# Formation energy and volume per atom across crystals that contain cadmium

The table below lists the formation energy and volume per atom of 10 crystals that contain cadmium, calculated with LAK in VASP. Unlike the other columns, the mean atomic mass is not calculated but simply read off from the formula.

| crystal | structure | formation energy (eV/atom) | volume per atom (Å³) | mean atomic mass (u) |
|---|---|---|---|---|
| Sr2CdSi2O7 | P-42_1m | -2.993 | 15.08 | 37.98 |
| ZrCdO3 | cubic perovskite | -2.521 | 14.14 | 50.33 |
| Cr12CdHgGe2 | Fm-3 | 0.772 | 13.15 | 67.64 |
| K4CdSb2 | R-3m | -0.542 | 46.11 | 73.19 |
| CdSnP2 | I-42d | -0.217 | 26.69 | 73.27 |
| Cd3SeO2 | P-3m1 | -0.995 | 16.92 | 74.70 |
| CdBr2 | fluorite | -1.000 | 29.13 | 90.74 |
| CdPbP2 | I-42d | -0.012 | 28.50 | 95.39 |
| BaSrCd2 | Heusler | -0.345 | 38.54 | 112.44 |
| CdHg2Se3 | Cmc2_1 | -0.315 | 31.16 | 125.08 |

The volume per atom ranges from 13.15 Å³ for Cr12CdHgGe2 up to 46.11 Å³ for K4CdSb2. In most cases, a crystal with a larger volume per atom also has a higher mean atomic mass, though this should be read as a tendency rather than a strict rule. The tendency does not hold for K4CdSb2 and CdPbP2. With a larger volume per atom (46.11 Å³ against 28.50 Å³), K4CdSb2 still has a lower mean atomic mass (73.19 u against 95.39 u).